# Results for hydrogen interstitials: defect formation energy and maximum shift of a host atom

We calculated defect formation energy and maximum shift of a host atom for 9 hydrogen interstitials with PBEsol in VASP 6.6.1, and the results are collected in the table below.

```
crystal	crystal structure	defect	defect formation energy (eV)	max. shift of a host atom (Å)
Si7Sn	I-42m	H interstitial, cell of 33 atoms	1.25	0.62
MnSe	rock salt	H interstitial, cell of 29 atoms	1.21	0.47
Ga2CdO4	spinel	H interstitial, cell of 29 atoms	1.34	0.43
Si5Ge	C2/m	H interstitial, cell of 25 atoms	1.37	0.41
GaTlAsP	R3m	H interstitial, cell of 29 atoms	1.01	0.40
CrO2	P4_2/mnm	H interstitial, cell of 25 atoms	-0.72	0.26
Al2Ru	I4/mmm	H interstitial, cell of 28 atoms	0.78	0.21
WSiGe	I4mm	H interstitial, cell of 28 atoms	1.13	0.15
SiO2	P4_12_12	H interstitial, cell of 25 atoms	2.40	0.03
```

The defect formation energy is highest for the H interstitial in SiO2, at 2.40 eV, and lowest for the H interstitial in CrO2, at -0.72 eV. Knowing the maximum shift of a host atom of a crystal here tells you little about its defect formation energy. Quick note on the defects: they are neutral, and the energies assume exchange of atoms with the pure elements.